**Table of crystals that contain tin with computed effective hole mass, effective electron mass and minimum direct gap**

Here we have 16 crystals that contain tin. Their effective hole mass, effective electron mass and minimum direct gap were computed with TPSS, using VASP. The geometries come from an earlier relaxation with r2SCAN.

```
crystal,hole mass (mₑ),electron mass (mₑ),minimum direct gap (eV)
KYSn2O6 (P4/mmm),1.6,0.226,2.58
KScSn2O6 (Amm2),1.5,0.239,2.39
GeSn3O8 (Immm),1.4,0.192,1.18
CdSi2SnO6 (C2/c),1.4,1.740,3.20
HfSnO4 (R-3m),1.1,0.349,3.01
HfSnPb2O6 (Pmm2),0.9,0.334,2.83
TiSnO3 (I4/m),0.7,1.048,1.29
TiSnPb2O6 (Pmm2),0.7,0.347,2.38
Sn4Se7S (C2),0.5,0.268,1.54
ZnSn3S4 (P3m1),0.5,0.870,1.42
MgAg2SnS4 (I-42m),0.4,0.168,0.74
Ge4SnTe2S3 (R3m),0.4,0.279,0.61
Hf3SnS8 (P2),0.4,0.601,0.65
GeSn2Te2Se (P3m1),0.3,0.373,0.44
Cd2SnPb2Se5 (R3m),0.3,0.172,0.41
SnC (P6_3mc),0.2,0.067,0.69
```

Of all entries, CdSi2SnO6 has the largest minimum direct gap, at 3.20 eV, and Cd2SnPb2Se5 the smallest, at 0.41 eV. The minimum direct gap and the effective hole mass move in the same direction for most of these crystals, with a larger minimum direct gap generally meaning a larger effective hole mass. Look at TiSnPb2O6 and GeSn3O8 to see that the rule is not strict: TiSnPb2O6 has a larger minimum direct gap (2.38 eV against 1.18 eV), but a smaller effective hole mass (0.7 mₑ against 1.4 mₑ). The minimum direct gap hardly separates KScSn2O6 (2.39 eV) from TiSnPb2O6 (2.38 eV), while the effective hole mass does: 1.5 mₑ for KScSn2O6, 0.7 mₑ for TiSnPb2O6.